# Crystals of three elements: minimum direct gaps

This table holds calculated minimum direct gaps for 14 crystals of three elements. The calculations used PBE and were run in VASP. Before these calculations, all structures had been relaxed with r2SCAN. Mean atomic masses are given from the formula and are not calculation results.

```
crystal   structure  minimum direct gap (eV)  mean atomic mass (u)
KBiO2          R-3m                     1.75                  70.0
MgZnO2         R-3m                     2.29                  30.4
LiBiO2         R-3m                     1.46                  62.0
HfSiO4         Fmmm                     4.31                  45.1
GaInS2         I222                     0.21                  62.2
Ta3VO10          Pm                     1.59                  53.8
In2Ge3O6     I4/mmm                     0.99                  49.4
SrWO4        I4_1/a                     4.37                  55.9
NaBiO2         R-3m                     1.57                  66.0
TiRuO3          R3c                     0.47                  39.4
ScAlN2        P-6m2                     1.77                  25.0
BaNa2S2       P-3m1                     3.03                  49.5
RbBiO2         R-3m                     1.66                  81.6
Zr3SiO8        Pmmm                     1.47                  35.8
```

SrWO4 has the largest minimum direct gap in the table, at 4.37 eV. GaInS2 has the smallest, at 0.21 eV. Knowing the minimum direct gap of a crystal here says little about its mean atomic mass. Down the group, with only one element changed, the minimum direct gap changes direction along the way: LiBiO2 1.46 eV, NaBiO2 1.57 eV, KBiO2 1.75 eV, RbBiO2 1.66 eV.